This table holds calculated longitudinal speed of sound and shear modulus for 20 crystals of three elements. The calculations used PET-OMat-S+D3(BJ) and were run in UPET. Mean atomic mass comes from the chemical formula, not from the calculations.

```
crystal,longitudinal speed of sound (km/s),mean atomic mass (u),shear modulus (GPa)
AlBN2 (P3m1),11.5,16.45,141.7
ScAlN2 (Pmmn),10.3,24.99,162.0
ScInN2 (P4/mmm),7.3,46.95,118.5
Y2InN3 (Immm),6.5,55.78,94.3
TiWO5 (C2),6.0,44.53,77.2
WSnO5 (C2),5.5,54.65,70.1
HfSO (P2_13),5.2,75.52,58.1
Al7Sb3As4 (R3m),5.2,60.99,32.8
MgGeAs2 (Pna2_1),4.6,61.69,24.7
NaLi5Sb2 (P3m1),4.4,37.65,23.0
Ga2InAs3 (P6_3mc),4.3,79.84,30.4
LaYSe3 (Pnma),4.0,92.95,23.4
Lu2HgS4 (spinel),3.9,96.97,25.1
Zn3HgSe4 (Cm),3.8,89.08,21.9
NaBeBi (P6_3/mmc),3.6,80.33,28.9
ZnCd2Te3 (I-4m2),3.3,112.17,14.5
RbMgSb (P4/nmm),3.3,77.18,13.5
BaSbBr (Fdd2),2.8,113.00,9.7
Hg2TeS (P3m1),2.7,140.21,8.9
Cd2AsI (P3m1),2.7,106.66,8.7
```

The longitudinal speed of sound and the shear modulus tend to increase together in this table. An exception: NaLi5Sb2 has a higher longitudinal speed of sound than NaBeBi (4.4 km/s against 3.6 km/s), yet its shear modulus of 23.0 GPa is lower than the 28.9 GPa of NaBeBi. For ScAlN2 the shear modulus is 162.0 GPa, the highest value here. For Cd2AsI it is 8.7 GPa, the lowest value.